# Point defects in crystals that contain lithium: distance to the site's neighbours and change in volume per atom from calculations

What you see in the table are the distance to the site's neighbours and change in volume per atom of 15 point defects in crystals that contain lithium, calculated with MACE-MPA-0 using MACE.

```
crystal,crystal structure,defect,mean distance to neighbours (Å),change in volume (%)
Li,bcc,"Hf-doped, cell of 54 atoms",3.02,-0.2
Li2PNO6,R32,12.5% Pt,2.43,4.9
Li7Sn2,Cmmm,"In-doped, cell of 36 atoms",3.06,1.1
LiZn3,P6_3/mmc,5.56% Ag,2.77,1.1
LiIn3,Cu3Au type,"Zn-doped, cell of 32 atoms",3.15,-1.6
BaLiP,P-62m,"C-doped, cell of 27 atoms",3.10,-0.5
LiBiO3,R-3c,8.33% N,2.16,0.5
LiAgF2,P3m1,"Pb-doped, cell of 36 atoms",2.40,2.5
Li7TaO6,R3,"Se-doped, cell of 56 atoms",2.40,4.4
LiNbS2,P6_3/mmc,6.25% Br,2.67,1.0
Li4Br3Cl,Pm-3m,"S-doped, cell of 32 atoms",2.42,3.4
Li2MnCoAs2,P-4m2,12.5% Sn,2.71,2.2
Na3Li3Bi2,P-6m2,11.1% Zn,3.05,0.8
LiRhO2,Fd-3m,"Cd-doped, cell of 32 atoms",2.30,4.1
Na2LiF3,P-3m1,"Mn-doped, cell of 24 atoms",2.21,5.3
```

The change in volume per atom and the distance to the site's neighbours mostly pull in opposite directions here. Where the change in volume per atom is larger, the distance to the site's neighbours is usually smaller. One pair that breaks the pattern is Li2PNO6 with 12.5% Pt and LiBiO3 with 8.33% N. The change in volume per atom of Li2PNO6 with 12.5% Pt is 4.9 % and that of LiBiO3 with 8.33% N is 0.5 %, yet the distance to the site's neighbours of Li2PNO6 with 12.5% Pt, 2.43 Å, is larger than the 2.16 Å of LiBiO3 with 8.33% N. If we split the table, the 4 crystals that contain oxygen average 3.5 % in change in volume per atom, and the others average 1.4 %. If you scan the change in volume per atom column, the top value belongs to Mn-doped Na2LiF3 with 5.3 % and the bottom value to Zn-doped LiIn3 with -1.6 %.